### Maximum shift of a host atom and defect formation energy of point defects in crystals that contain tellurium

Below are 11 point defects in crystals that contain tellurium with their maximum shift of a host atom and defect formation energy, all computed at the PET-OMAD-S level using UPET 0.3.1.

| crystal | crystal structure | defect | max. shift of a host atom (Å) | defect formation energy (eV) |
|---|---|---|---|---|
| Cd6TeSe2S3 | Cm | Te interstitial, cell of 37 atoms | 1.6 | 1.9 |
| ScBiTeSeS | – | Se-on-S antisite (next to 2 Bi and 4 Sc), sheet, cell of 20 atoms | 0.1 | 0.2 |
| Zn2HgTe2Se | I-4m2 | Te vacancy, cell of 29 atoms | 1.0 | 1.4 |
| GeBiSbTe4 | – | Ge vacancy, sheet, cell of 27 atoms | 0.3 | 1.4 |
| ZnCd4Te5 | R3m | Te vacancy (site 1 of 5), cell of 29 atoms | 0.8 | 2.4 |
| Si2Te | – | Si-on-Te antisite, sheet, cell of 24 atoms | 0.8 | 1.3 |
| La4InTe3 | I4/mmm | In interstitial, cell of 33 atoms | 0.5 | 1.8 |
| Ge2BiSbTe5 | Cm | Sb-on-Bi antisite, cell of 36 atoms | 0.2 | 0.2 |
| Sn2PbTe2Se | P3m1 | Sn vacancy (next to 6 Te), cell of 23 atoms | 0.2 | 1.0 |
| Sn3TeSe2 | Immm | Sn vacancy (site 2 of 2), cell of 29 atoms | 0.2 | 0.6 |
| Ge2TeSe | Cm | Te-on-Se antisite (site 2 of 3), cell of 36 atoms | 0.2 | 0.3 |

On the whole, entries whose maximum shift of a host atom is larger also show a higher defect formation energy. Despite a maximum shift of a host atom of 1.0 Å, larger than the 0.8 Å of the Te vacancy in ZnCd4Te5, the Te vacancy in Zn2HgTe2Se has a defect formation energy of 1.4 eV, which is lower than the 2.4 eV of the Te vacancy in ZnCd4Te5. For the 3 crystals that contain bismuth, the mean defect formation energy is 0.6 eV, compared with 1.3 eV for all other entries.